16 films with (110) faces with their ionisation energy and electron affinity, calculated with r2SCAN in VASP. Structures were relaxed beforehand with PBEsol.

| crystal | crystal structure | film | ionisation energy (eV) | electron affinity (eV) |
|---|---|---|---|---|
| SiGe(110) | zinc blende | 7.8 Å, H-capped | 4.74 | 3.3 |
| Si(110) | Ia-3 | 4.7 Å, H-capped | 5.18 | 2.9 |
| MgSiAs2(110) | I-42d | 6.3 Å | 5.30 | 4.7 |
| LiAsSe2(110) | C2/m | 5.4 Å | 5.26 | 4.8 |
| SiO2(110) | – | 12 Å, O at the surface | 8.35 | 3.7 |
| BP(110) | zinc blende | 19.2 Å | 5.67 | 5.1 |
| InSb(110) | zinc blende | 13.8 Å | 4.72 | 3.9 |
| InAs(110) | – | 13 Å, As at the surface | 5.09 | 4.2 |
| Hg2TeSe(110) | – | 9 Å, Te at the surface | 4.97 | 4.3 |
| CaS(110) | rock salt | 10.0 Å | 4.49 | 2.1 |
| Lu2Si2O7(110) | C2/m | 15.8 Å | 6.98 | 2.1 |
| GaBi(110) | zinc blende | 13.4 Å | 4.10 | 4.1 |
| InTe(110) | C2/m | 16.6 Å | 5.35 | 5.0 |
| PbS(110) | rock salt | 10.4 Å | 4.29 | 4.2 |
| In2SbP(110) | – | 9 Å, P at the surface | 5.04 | 4.3 |
| AgGaS2(110) | I-42d | 12.0 Å | 6.18 | 4.1 |

No clear link between ionisation energy and electron affinity appears here. Similar ionisation energy, different electron affinity: Si(110) has 5.18 eV and 2.9 eV, InAs(110) has 5.09 eV and 4.2 eV. Ionisation energy is highest for SiO2(110) (8.35 eV) and lowest for GaBi(110) (4.10 eV).